### Volume per atom, density, formation energy and band gap for a set of crystals that contain thorium

Below are 6 crystals that contain thorium with their volume per atom, density, formation energy and band gap. I computed every value in VASP 6.6.1 at the LAK level.

| crystal | structure | volume per atom (Å³) | density (g/cm³) | formation energy (eV/atom) | band gap (eV) |
|---|---|---|---|---|---|
| ThAu | Cmcm | 27.5 | 13.0 | -0.6774 | 0.0 |
| ThRh | Cmcm | 24.5 | 11.4 | -1.0287 | 0.0 |
| ThCs2F6 | P-62m | 19.4 | 5.8 | -4.0002 | 6.8 |
| ThK2F6 | P-62m | 15.7 | 5.0 | -4.0227 | 7.0 |
| ThSiO4 | I4_1/amd | 13.7 | 6.6 | -3.7331 | 5.6 |
| ThHfSi2O8 | I-4m2 | 12.2 | 6.7 | -3.5660 | 5.3 |

Most crystals with a larger band gap come out with a lower formation energy.